**Table of density, maximum zone-centre phonon frequency without LO shift and entropy at 298 K for crystals with the Heusler structure**

Calculations with PET-OMAD-S, run in UPET, provide the density, maximum zone-centre phonon frequency without LO shift and entropy at 298 K of the 12 crystals with the Heusler structure below.

| crystal | density (g/cm³) | max. phonon at Γ, no LO shift (cm⁻¹) | entropy at 298 K (J/(K·mol of atoms)) |
|---|---|---|---|
| VAlFe2 | 7.02 | 386 | 20.8 |
| LiAl2Ir | 7.82 | 433 | 24.8 |
| AlRu2W | 12.28 | 306 | 31.1 |
| TiNbRu2 | 9.59 | 238 | 31.1 |
| MgNi2Sn | 7.65 | 288 | 33.6 |
| Li2AgAu | 9.08 | 407 | 33.8 |
| TiInCu2 | 8.22 | 214 | 35.8 |
| ZrInCu2 | 8.67 | 191 | 37.7 |
| HfInCu2 | 11.07 | 171 | 39.1 |
| LuNi2Sn | 10.83 | 163 | 41.0 |
| YCu2Pb | 9.53 | 167 | 44.2 |
| YInAg2 | 8.57 | 163 | 45.1 |

- Of all entries, YInAg2 has the highest entropy at 298 K (45.1 J/(K·mol of atoms)) and VAlFe2 the lowest entropy at 298 K (20.8 J/(K·mol of atoms)).
- The table shows a tendency for the entropy at 298 K to be lower when the maximum zone-centre phonon frequency without LO shift is higher.
- Li2AgAu runs against this trend. Its maximum zone-centre phonon frequency without LO shift is higher than that of TiNbRu2 (407 cm⁻¹ against 238 cm⁻¹), yet its entropy at 298 K is higher (33.8 J/(K·mol of atoms) against 31.1 J/(K·mol of atoms)).